The table lists density, minimum optical phonon frequency and maximum zone-centre phonon frequency without LO shift for 12 crystals of space group R-3. All values were calculated with SevenNet-0+D3(BJ) in SevenNet.

```
crystal,density (g/cm³),min. optical phonon at Γ (cm⁻¹),"max. phonon at Γ, no LO shift (cm⁻¹)"
La2AlInO6,6.8,55.2,690.90
Li8GeO6,3.1,207.9,666.62
LiBiO3,7.0,86.7,538.21
Ba2TaBiO6,7.9,28.0,758.07
AsI3,5.0,33.9,183.77
La2AlGaO6,6.9,27.4,714.29
La2LuAlO6,7.6,67.8,700.56
La2InFeO6,6.8,33.3,626.21
ZrHf2S6,5.5,62.2,337.57
LiTaO3,7.0,102.0,761.93
La2TiInO6,6.7,26.6,529.40
La2ScInO6,6.5,-77.8,651.77
```

A higher maximum zone-centre phonon frequency without LO shift mostly goes with a higher density. This is a tendency, not a strict rule. Compare Li8GeO6 with La2TiInO6. The maximum zone-centre phonon frequency without LO shift of Li8GeO6 is higher: 666.62 cm⁻¹ against 529.40 cm⁻¹. The density of Li8GeO6 is lower: 3.1 g/cm³ against 6.7 g/cm³. The density is highest for Ba2TaBiO6 (7.9 g/cm³). It is lowest for Li8GeO6 (3.1 g/cm³). The table gives imaginary phonon frequencies with a negative sign. Any such entry indicates that this form of the structure is unstable.